### The electron affinity, minimum direct gap and ionisation energy of films with (100) faces

Here we look at 9 films with (100) faces. For each one, the table gives the electron affinity, minimum direct gap and ionisation energy, calculated with r2SCAN using VASP. The crystal structures themselves come from an earlier relaxation with PBEsol, a separate method.

```
crystal	crystal structure	film	electron affinity (eV)	minimum direct gap (eV)	ionisation energy (eV)
Mg10Zn3Sn2O15(100)	–	13 Å, Sn at the surface	4.314	1.38	5.41
Al4GaAs5(100)	I-4	13.5 Å	4.379	0.78	5.11
Sc2AlN3(100)	C2/m	9.2 Å	3.027	1.46	4.21
AlPS4(100)	I-4	11.1 Å	4.475	2.42	6.76
NaMgF3(100)	Pnma	5.5 Å	1.500	6.72	8.22
Al3As2P(100)	I-4m2	9.9 Å	4.605	1.43	5.70
ScAlAsP(100)	Pmn2_1	6.1 Å	3.774	1.12	4.87
HfO2(100)	–	12 Å, O at the surface	3.457	4.67	8.02
CdPb3Te4(100)	C2/m	14.6 Å	3.233	1.06	4.28
```

Crystals with a larger minimum direct gap mostly have a higher ionisation energy as well. Sc2AlN3(100) and Al4GaAs5(100) go against this. With 1.46 eV, Sc2AlN3(100) has the larger minimum direct gap (for Al4GaAs5(100) it is 0.78 eV), but the ionisation energy of Sc2AlN3(100), 4.21 eV, is lower than that of Al4GaAs5(100), 5.11 eV. The largest minimum direct gap belongs to NaMgF3(100) (6.72 eV), and the smallest to Al4GaAs5(100) (0.78 eV).